This page gives calculated lattice parameter c, volume per atom and band gap for 15 crystals with the wurtzite structure. The calculations were done in VASP 6.6.1 at the SCAN level.

\begin{tabular}{lrrr}
\hline
crystal & c (Å) & volume per atom (Å³) & band gap (eV) \\
\hline
BN & 4.20 & 5.9 & 5.687 \\
BeO & 4.36 & 6.8 & 8.600 \\
GaN & 5.19 & 11.4 & 2.227 \\
ZnO & 5.21 & 11.8 & 1.163 \\
AlP & 6.34 & 20.4 & 2.297 \\
SiGe & 6.45 & 21.3 & 0.664 \\
BeTe & 6.57 & 22.4 & 2.466 \\
InP & 6.83 & 25.5 & 1.045 \\
MgSe & 6.79 & 26.0 & 3.354 \\
InS & 8.21 & 27.6 & 0.000 \\
ZnTe & 7.06 & 28.2 & 1.651 \\
InAs & 7.08 & 28.3 & 0.000 \\
GaSb & 7.13 & 28.6 & 0.000 \\
HgSe & 7.12 & 29.2 & 0.000 \\
HgTe & 7.53 & 34.2 & 0.000 \\
\hline
\end{tabular}

HgTe comes out with the largest volume per atom, at 34.2 Å³, while BN has the smallest volume per atom, at 5.9 Å³. On the whole, the lattice parameter c and the volume per atom go up together: a larger lattice parameter c tends to come with a larger volume per atom. The trend breaks for InS and HgSe. InS has a lattice parameter c of 8.21 Å and HgSe one of 7.12 Å, yet the volume per atom is 27.6 Å³ for InS and 29.2 Å³ for HgSe, so smaller for InS. If we split the table, the 3 crystals that contain tellurium average 28.3 Å³ in volume per atom, and the remaining ones 20.2 Å³.